## A table of maximum zone-centre phonon frequency without LO shift, elastic constant C33 and minimum optical phonon frequency for crystals that contain titanium

For this exercise we took 8 crystals that contain titanium and calculated their maximum zone-centre phonon frequency without LO shift, elastic constant C33 and minimum optical phonon frequency with SevenNet-0, using SevenNet 0.13.0. The results are in the table.

| crystal | structure | max. phonon at Γ, no LO shift (cm⁻¹) | C33 (GPa) | min. optical phonon at Γ (cm⁻¹) |
|---|---|---|---|---|
| ZrTi2Pb3O9 | P4mm | 865 | 37.3 | 29 |
| KSrTi2O6 | P4/mmm | 700 | 283.0 | -142 |
| TiWC | P3m1 | 630 | 392.4 | 188 |
| TiNb2C | R-3m | 599 | 230.5 | 76 |
| HfTiN2 | P4/mmm | 408 | 584.8 | 113 |
| LaTiSO2 | P4/mmm | 406 | 208.7 | -155 |
| TiFeCoNi | P4mm | 261 | 285.2 | 169 |
| TiGaInAs3 | P3m1 | 250 | 82.6 | 36 |

The elastic constant C33 was highest for HfTiN2 at 584.8 GPa and lowest for ZrTi2Pb3O9 at 37.3 GPa. As a rule, a higher minimum optical phonon frequency went along with a higher elastic constant C33 in this table. The rule was a tendency, and it had exceptions.

The trend breaks for ZrTi2Pb3O9 and LaTiSO2. Although the minimum optical phonon frequency of ZrTi2Pb3O9 is higher (29 cm⁻¹, compared with -155 cm⁻¹ for LaTiSO2), the elastic constant C33 of ZrTi2Pb3O9 is lower (37.3 GPa, compared with 208.7 GPa). Likewise, TiGaInAs3 had a higher minimum optical phonon frequency than KSrTi2O6 (36 cm⁻¹ versus -142 cm⁻¹). Its elastic constant C33, however, was lower: we obtained 82.6 GPa for TiGaInAs3 and 283.0 GPa for KSrTi2O6.

The table showed phonon frequencies, and a few of them were negative. A negative value here was the usual way to write an imaginary frequency, and it meant that this form of the structure was not stable. Calculations like these did not tell us whether all of these crystals can actually be made. Some of them exist only on paper.